What follows is a table of 18 elemental crystals together with their volume per atom, shortest interatomic distance and density, each value calculated with PBEsol in the unnamed plane-wave code.

```
crystal  structure  volume per atom (Å³)  shortest distance (Å)  density (g/cm³)
B              bcc                  6.06                  1.990             2.96
Fe         diamond                 13.86                  2.081             6.69
Cr         diamond                 15.70                  2.169             5.50
V          diamond                 19.27                  2.322             4.39
Re         diamond                 21.89                  2.423            14.13
Si           Pm-3n                 14.41                  2.433             3.24
Ge           Im-3m                 28.65                  2.477             4.21
W            Pm-3n                 15.92                  2.517            19.16
V              bcc                 12.95                  2.562             6.53
Pt           Pm-3m                 17.33                  2.588            18.71
Sc         diamond                 31.15                  2.725             2.40
Al        P6_3/mmc                 16.24                  2.829             2.76
Ta             bcc                 17.68                  2.843            17.00
Zr          P6/mmm                 22.22                  2.871             6.82
Li             fcc                 20.17                  3.058             0.57
Mg             bcc                 22.52                  3.080             1.79
Ca           Pm-3m                 41.41                  3.460             1.61
Ca             fcc                 40.60                  3.858             1.64
```

In general, a larger shortest interatomic distance goes along with a larger volume per atom in these crystals, with some exceptions. The comparison between Ta and Ge departs from this pattern, since Ta has the larger shortest interatomic distance, 2.843 Å against 2.477 Å, while its volume per atom is smaller, 17.68 Å³ against 28.65 Å³. The largest shortest interatomic distance in this set belongs to Ca (fcc) (3.858 Å), and the smallest shortest interatomic distance belongs to B (1.990 Å).